Here are 16 films with (11-20) faces. We calculated their surface energy and mean nearest-neighbour distance with SevenNet-l3i5, using SevenNet 0.13.0.

```
crystal            crystal structure   film  surface energy (J/m²)  mean nearest-neighbour distance (Å)
SnPbTe2(11-20)                  R-3m  4.6 Å                   0.15                               2.9953
Pd2TeSe(11-20)                 P-6m2  8.1 Å                   0.26                               2.6035
In5BiSb4(11-20)                  R3m  9.3 Å                   0.26                               2.8734
Zn2CdSe2S(11-20)                P3m1  8.1 Å                   0.34                               2.4099
AlIn2As3(11-20)                 P3m1  6.4 Å                   0.48                               2.5716
SiPbC2(11-20)                 P6_3mc  5.1 Å                   0.61                               1.8482
PbAs2O6(11-20)                 P-31m  7.5 Å                   0.63                               1.8699
BaSrNF(11-20)                    R3m  5.8 Å                   0.70                               2.4701
CoRuSi2Sb2(11-20)                R3m  8.3 Å                   0.93                               2.3928
SrCa3O4(11-20)                  R-3m  3.4 Å                   0.99                               2.1912
LaLuO3(11-20)                   P3m1  5.6 Å                   1.03                               2.1695
ZnGeN2(11-20)                   P3m1  6.4 Å                   1.06                               1.8608
CrP(11-20)                 NiAs type  7.6 Å                   1.31                               2.2482
GaN(11-20)                  wurtzite  8.0 Å                   1.59                               1.9150
Al2O3(11-20)                     R-3  7.2 Å                   1.61                               1.8153
Ti2NO(11-20)                    R-3m  6.0 Å                   1.97                               1.9909
```

The surface energy runs from 0.15 J/m² for SnPbTe2(11-20) up to 1.97 J/m² for Ti2NO(11-20). Put the mean nearest-neighbour distance next to the surface energy. Mostly, when one goes up, the other goes down.

Here's an exception. The mean nearest-neighbour distance of CrP(11-20), 2.2482 Å, is larger than the 1.8482 Å of SiPbC2(11-20). Even so, the surface energy of CrP(11-20) is higher: 1.31 J/m², where SiPbC2(11-20) has 0.61 J/m². The mean nearest-neighbour distance of SiPbC2(11-20) is 1.8482 Å. For Al2O3(11-20) it's 1.8153 Å. Almost the same. But the surface energy is 0.61 J/m² for one and 1.61 J/m² for the other. There are 4 crystals here that contain nitrogen. On average their surface energy is 1.33 J/m², against 0.72 J/m² for the remaining ones.